## Formation energy, shear modulus and bulk modulus of crystals that contain carbon

This table records the formation energy, shear modulus and bulk modulus obtained for 7 crystals that contain carbon. All values were calculated with PBEsol in VASP.

| crystal | structure | formation energy (eV/atom) | shear modulus (GPa) | bulk modulus (GPa) |
|---|---|---|---|---|
| V4C3N | Pm-3m | -0.703 | 218.61 | 333 |
| Ta2SeC | Imm2 | -0.411 | 149.60 | 230 |
| ZrNbC2 | P-3m1 | -0.302 | 138.98 | 247 |
| ZrSi3C4 | Amm2 | -0.013 | 83.34 | 187 |
| Si2SnC | I-42d | 0.293 | 68.81 | 114 |
| KIn2TlC2 | P-6m2 | 0.847 | 26.43 | 52 |
| NaC | I4_1/acd | 0.292 | 15.69 | 31 |

A higher formation energy generally went together with a lower shear modulus. Si2SnC was an exception when compared with NaC. Its formation energy was higher, 0.293 eV/atom against 0.292 eV/atom, and yet its shear modulus was higher, 68.81 GPa against 15.69 GPa. The highest formation energy was found for KIn2TlC2, at 0.847 eV/atom. The lowest formation energy belonged to V4C3N, at -0.703 eV/atom.